Calculations with PBE+D3(BJ), run in CP2K, supplied the minimum direct gap, ionisation energy and electron affinity of the 9 films with (11-20) faces collected in the table below. All values refer to crystal structures that were relaxed beforehand with PBE.

```
crystal             crystal structure    film  minimum direct gap (eV)  ionisation energy (eV)  electron affinity (eV)
Al3Ga2SbAs4(11-20)                R3m   4.1 Å                      1.8                   5.276                   3.568
Ga2CS(11-20)                      R3m   3.5 Å                      1.8                   5.447                   3.924
ZnHgS2(11-20)                     R3m   6.0 Å                      1.5                   5.925                   4.406
AlSb(11-20)                  wurtzite   8.8 Å                      1.4                   5.026                   3.738
GaInSb2(11-20)                    R3m   4.5 Å                      1.3                   4.884                   3.858
In2TeC(11-20)                     R3m   4.0 Å                      1.3                   5.015                   3.965
AlInAsP(11-20)                    R3m  10.3 Å                      1.2                   5.182                   4.247
AlGaPN(11-20)                     R3m   5.3 Å                      0.8                   5.257                   4.602
GaIn2SbAs2(11-20)                P3m1   6.6 Å                      0.7                   4.789                   4.394
```

In most cases, the crystals with the higher ionisation energy are also the ones with the larger minimum direct gap. The trend does not always hold. AlGaPN(11-20) has a higher ionisation energy than GaInSb2(11-20) (5.257 eV against 4.884 eV), yet its minimum direct gap is smaller: 0.8 eV compared with 1.3 eV.